The following table gives the mean nearest-neighbour distance and band gap of 14 films that contain magnesium. Every value in it was calculated with PBEsol in GPAW.

| crystal | crystal structure | film | mean nearest-neighbour distance (Å) | band gap (eV) |
|---|---|---|---|---|
| MgSe(110) | zinc blende | 6.3 Å | 2.519 | 2.6 |
| MgSn2Br6(10-10) | P-31m | 6.2 Å | 2.694 | 2.3 |
| Mg3Zn2O5(001) | Immm | 22.5 Å | 2.084 | 1.4 |
| MgSnN2(11-20) | R3m | 6.8 Å | 2.004 | 0.4 |
| BaMgGe(100) | – | 12 Å, Mg at the surface | 2.959 | 0.0 |
| La3Mg(111) | – | 9 Å, La at the surface | 3.473 | 0.0 |
| MgCuAs(001) | P4/nmm | 6.2 Å | 2.644 | 0.0 |
| Y2Mg3In3(111) | – | 10 Å, Mg at the surface | 3.146 | 0.0 |
| Ba2Mg(101) | I4/mcm | 5.6 Å | 3.498 | 0.0 |
| Sr2Mg(10-10) | – | 11 Å, Mg at the surface | 3.673 | 0.0 |
| LiMgAg(001) | – | 10 Å, Li at the surface | 2.786 | 0.0 |
| Li5Mg(10-10) | P-62m | 4.6 Å | 2.980 | 0.0 |
| MgMn2GaGe2(100) | – | 8 Å, Ga at the surface | 2.528 | 0.0 |
| Li2Mg3Au(10-10) | P-3m1 | 8.0 Å | 2.767 | 0.0 |

Where the mean nearest-neighbour distance is larger, the band gap is mostly smaller. Compare MgSe(110) and MgSnN2(11-20). The mean nearest-neighbour distance is 2.519 Å for MgSe(110) and 2.004 Å for MgSnN2(11-20), the band gap 2.6 eV and 0.4 eV. Here the crystal with the larger mean nearest-neighbour distance has the larger band gap, contrary to the trend.